# Results for crystals that contain lithium: band gap and formation energy

This table lists the band gap and formation energy of 11 crystals that contain lithium, calculated with PBE+D3(BJ) in VASP 6.6.1. The mean atomic mass isn't a calculated result. It follows directly from the formula.

```
crystal                band gap (eV)  mean atomic mass (u)  formation energy (eV/atom)
Li2TaNbAs2Cl2 (P-6m2)           0.00                 63.56                      -0.575
LiGaSeS (P3m1)                  0.00                 46.92                      -0.687
LiInBi4Sb4Te14 (P2/m)           0.00                134.63                      -0.235
LiTa2S4 (P-3m1)                 0.00                 71.01                      -1.346
LiInI4 (P-3m1)                  0.00                104.89                      -0.858
LiIn2 (CdI2 type)               0.00                 78.86                      -0.173
LiC12 (P6/mmm)                  0.00                 11.62                      -0.069
LiAlI4 (I4_1md)                 1.18                 90.25                      -1.029
LiIO4 (I4_1/a)                  1.60                 32.97                      -0.766
LiAlCl4 (P-4m2)                 1.83                 29.29                      -1.432
LiGaH4O4 (P2/m)                 3.30                 14.47                      -1.408
```

In most cases, the crystals with a larger band gap show a lower formation energy. LiIO4 and LiTa2S4 go against the trend. With 1.60 eV against 0.00 eV, LiIO4 has the larger band gap, yet its formation energy of -0.766 eV/atom is higher than the -1.346 eV/atom of LiTa2S4. On average, the formation energy is -0.422 eV/atom for the 3 crystals that contain indium and -0.914 eV/atom for the rest. Among these, LiC12 has the highest formation energy (-0.069 eV/atom) and LiAlCl4 has the lowest formation energy (-1.432 eV/atom).